The mean nearest-neighbour distance and surface energy shown here were calculated for 6 films with (11-20) faces that contain sulfur with SevenNet 0.13.0 at the SevenNet-l3i5+D3(BJ) level.

| crystal | crystal structure | film | mean nearest-neighbour distance (Å) | surface energy (J/m²) |
|---|---|---|---|---|
| Mg2SeS(11-20) | R3m | 4.1 Å | 2.41 | 0.62 |
| Zn4Se3S(11-20) | R3m | 7.9 Å | 2.37 | 0.61 |
| CdS(11-20) | wurtzite | 8.4 Å | 2.49 | 0.50 |
| MgCdSeS(11-20) | R3m | 4.2 Å | 2.45 | 0.53 |
| GaInS3(11-20) | R3c | 12.7 Å | 2.31 | 0.30 |
| KBiS2(11-20) | R-3m | 8.2 Å | 2.73 | 0.46 |

Compared crystal by crystal, surface energy and mean nearest-neighbour distance follow no recognizable pattern. At 0.62 J/m², the surface energy of Mg2SeS(11-20) is the highest in the table. At 0.30 J/m², that of GaInS3(11-20) is the lowest. The mean surface energy is 0.59 J/m² among the 3 crystals that contain selenium and 0.42 J/m² among the others.